## Results for crystals that contain antimony, minimum direct gap and volume per atom

What follows is a table of minimum direct gap and volume per atom for 13 crystals that contain antimony, computed with WC in GPAW 26.7.0. Mean atomic masses are taken from the formulas rather than calculated.

```
crystal         structure  mean atomic mass (u)  minimum direct gap (eV)  volume per atom (Å³)
ScSbO4               Cmmm                 38.45                     1.66                 11.80
LiBeSb             P6_3mc                 45.90                     1.26                 16.69
ZrCoSb       half-Heusler                 90.64                     1.78                 18.23
LiZnSb             P6_3mc                 64.69                     0.35                 19.85
Al4SbP3              Amm2                 40.33                     0.45                 22.44
LiSbS2               P3m1                 48.21                     0.74                 24.66
Al3GaSb2As2         P-4m2                 68.00                     0.77                 25.77
AlInSbAs             Pmm2                 84.62                     0.21                 28.32
AlGa2Sb3            I-4m2                 88.62                     0.39                 28.76
Al2InSb3             P3m1                 89.01                     0.69                 30.72
KMgSb              P4/nmm                 61.72                     1.36                 31.18
AlIn2Sb3             P3m1                103.65                     0.15                 32.52
KSnSb              P6_3mc                 93.19                     0.37                 35.64
```

- The largest volume per atom in the table belongs to KSnSb at 35.64 Å³, and the smallest to ScSbO4 at 11.80 Å³.
- In general, a higher mean atomic mass comes with a larger volume per atom in this table.
- An exception shows up with ZrCoSb, whose mean atomic mass of 90.64 u is higher than that of KMgSb (61.72 u). Its volume per atom, 18.23 Å³, is nonetheless smaller than the 31.18 Å³ of KMgSb.
- Take ZrCoSb and Al2InSb3: almost equal in mean atomic mass, at 90.64 u and 89.01 u, but clearly apart in volume per atom, at 18.23 Å³ and 30.72 Å³.